## Table of densities of states near the Fermi level for crystals of two elements

The table lists densities of states near the Fermi level for 16 crystals of two elements, calculated with LDA in SIESTA 5.4.2. Before the calculations, each structure was relaxed using PBE. Unlike the other columns, mean atomic mass follows directly from the formula.

```
crystal  structure  mean atomic mass (u)  DOS within 0.2 eV of the Fermi level (states/eV per atom)
Ge3C            Cm                  57.5                                                      0.101
WC         WC type                  97.9                                                      0.152
ZrC      rock salt                  51.6                                                      0.156
ReB4          Immm                  45.9                                                      0.208
ZnCu     CsCl type                  64.5                                                      0.248
NiSi          Pnma                  43.4                                                      0.287
Au2Pd         Cmcm                 166.8                                                      0.317
Al5Ni       P4/mmm                  32.3                                                      0.397
AlNi     CsCl type                  42.8                                                      0.418
TiSe          Pnma                  63.4                                                      0.572
SnPb         I-4m2                 163.0                                                      0.583
CoCu         P-3m1                  61.2                                                      0.636
Ti3Al5      P4/mmm                  34.8                                                      0.672
Zr2Hf3        C2/m                 143.6                                                      0.904
Fe7Co         Cmmm                  56.2                                                      0.966
NbMn          R-3m                  73.9                                                      1.018
```

- The density of states near the Fermi level ranges from 0.101 states/eV per atom for Ge3C to 1.018 states/eV per atom for NbMn.
- In this set, density of states near the Fermi level shows no clear dependence on mean atomic mass.
- 3 entries contain carbon. Their density of states near the Fermi level averages 0.136 states/eV per atom, compared with 0.556 states/eV per atom for the others.